We used MACE with MACE-MPA-0 to calculate the density and mean nearest-neighbour distance of 11 crystals that contain germanium. The table shows the values. The column for mean atomic mass is derived from the formula alone.

```
crystal      structure  density (g/cm³)  mean atomic mass (u)  mean nearest-neighbour distance (Å)
Mg3BeGe4P8          C2             3.03                  38.8                                 2.34
Si11Ge5             Pm             3.28                  42.0                                 2.38
Zn4GeSn3O12         Cm             4.25                  44.1                                 1.91
Si7Ge8C             Cm             4.03                  49.4                                 2.30
TiNiSiGe        Pmn2_1             6.28                  51.8                                 2.46
Mn2GaCo4Ge        R-3m             8.57                  61.0                                 2.47
CrGe         NiAs type             7.44                  62.3                                 2.48
YGe               Cmcm             5.82                  80.8                                 2.84
Ge5Sn3           P-43m             5.45                  89.9                                 2.56
HfTiGe2           Pmma             8.79                  92.9                                 2.69
BaPtGe           P-6m2             8.22                 135.0                                 2.86
```

At 2.86 Å, the mean nearest-neighbour distance of BaPtGe is the largest in the set. The mean nearest-neighbour distance of Zn4GeSn3O12 is the smallest, at 1.91 Å. Where the mean nearest-neighbour distance is larger, the mean atomic mass is usually higher too. Mg3BeGe4P8 and Zn4GeSn3O12 go against this tendency. The mean nearest-neighbour distance of Mg3BeGe4P8 is larger (2.34 Å against 1.91 Å), yet its mean atomic mass is lower (38.8 u against 44.1 u). With almost equal mean nearest-neighbour distances (2.84 Å and 2.86 Å), YGe and BaPtGe still differ in mean atomic mass: 80.8 u against 135.0 u.